# Calculated maximum atomic spin moment and band gap on the k-point mesh of crystals of space group R-3 that contain oxygen

For 13 crystals of space group R-3 that contain oxygen, maximum atomic spin moment and band gap on the k-point mesh were computed. The method was r2SCAN, and the program was VASP. The table shows the results. These calculations start from structures relaxed with another method, PBE+U. Zero stands for any gap under 0.1 eV. Unlike the other values, the mean atomic mass is fixed by the formula.

```
crystal      mean atomic mass (u)  max. spin moment of an atom (μB)  gap on the k-point mesh (eV)
MnTl2C2O6                    53.1                              4.58                          2.56
KMn8O13                      31.2                              3.87                          0.00
TiFeO3                       30.3                              3.68                          0.26
SrFe2P2O8                    29.9                              3.66                          0.22
CrPtO3                       59.0                              2.97                          0.00
Cs2MnI6O18                   50.7                              2.89                          2.09
Ca6Cr3RhO12                  31.4                              2.82                          1.88
SrMn2Bi2O8                   57.2                              2.75                          1.18
Na6Li2CrO6                   20.0                              2.15                          0.36
NiHgC2O6                     37.9                              1.72                          1.90
Sr4VRe2O12                   50.8                              1.72                          0.00
BaNi2P2O8                    34.2                              1.71                          3.14
La2GaCoO6                    50.2                              0.00                          1.54
```

The band gap on the k-point mesh varies without clear relation to the maximum atomic spin moment. The maximum atomic spin moment is largest for MnTl2C2O6 (4.58 μB) and smallest for La2GaCoO6 (0.00 μB). The maximum atomic spin moment is almost equal for Sr4VRe2O12 (1.72 μB) and BaNi2P2O8 (1.71 μB). The band gap on the k-point mesh is not: 0.00 eV for Sr4VRe2O12, 3.14 eV for BaNi2P2O8. Of the crystals in the table, 4 contain manganese. Mean maximum atomic spin moment of this group: 3.52 μB. Mean maximum atomic spin moment of the others: 2.27 μB.